Crystals that contain scandium: band gap, density and volume per atom

We ran LDA calculations in CP2K on 9 crystals that contain scandium, and what you see in the table are the resulting band gap, density and volume per atom. The mean atomic mass isn't something we calculated. It follows directly from the formula.

```
crystal	band gap (eV)	mean atomic mass (u)	density (g/cm³)	volume per atom (Å³)
Sc2BiSb (P4/mmm)	0.0	105	7.1	24.53
Sc4AsP3 (Pm-3m)	0.0	43	4.0	18.03
ScInTe3 (Cm)	0.0	109	6.1	29.38
YScAlN3 (P2/m)	0.2	34	5.1	11.02
ScAlN2 (Pca2_1)	1.2	25	3.7	11.34
ScIn3N4 (P-43m)	1.2	56	6.2	14.90
YScGaInN4 (P2/m)	1.5	47	6.6	11.73
ScP (zinc blende)	1.5	38	2.6	24.59
Sc2Al3BN6 (P3m1)	2.2	22	3.4	10.68
```

Among these crystals, Sc2BiSb has the highest density, 7.1 g/cm³, while ScP has the lowest, 2.6 g/cm³. A crystal with a higher density here usually also has a higher mean atomic mass, though it isn't a strict rule.

If you compare ScAlN2 with ScP, it goes against the trend. ScAlN2 has the higher density (3.7 g/cm³ against 2.6 g/cm³), and still its mean atomic mass (25 u) is lower than that of ScP (38 u). So ScP has heavier atoms than ScAlN2 and is still less dense. Density is the mean atomic mass divided by the volume per atom, and the volume per atom of ScP, 24.59 Å³, is well above the 11.34 Å³ of ScAlN2. That explains it. Compare ScInTe3 and ScIn3N4. Their density is nearly the same, 6.1 g/cm³ and 6.2 g/cm³, but their mean atomic mass differs clearly, 109 u against 56 u.